### Calculated net spin moments per atom for crystals of space group Cmmm that contain fluorine

For 10 crystals of space group Cmmm that contain fluorine, the table gives the net spin moments per atom as calculated with r2SCAN in VASP 6.6.1. Structures come from an earlier relaxation with PBE+U. The mean atomic mass follows from the formula alone and was not calculated.

```
crystal      mean atomic mass (u)  net moment per atom (μB)
Rb4Mn3CdF12                    42                       0.2
Rb4ZnCo3F12                    41                       0.1
CsMn2F7                        38                       0.0
RbMn2F7                        33                       0.0
NaCrCu4F12                     31                       0.4
LiCr2Cu3F12                    29                       0.2
LiNi5F12                       29                       0.6
LiFe5F12                       29                       0.3
KMn2F7                         28                       0.0
NaMn2F7                        27                       0.0
```

Across these crystals, net spin moment per atom and mean atomic mass do not follow each other in any clear way.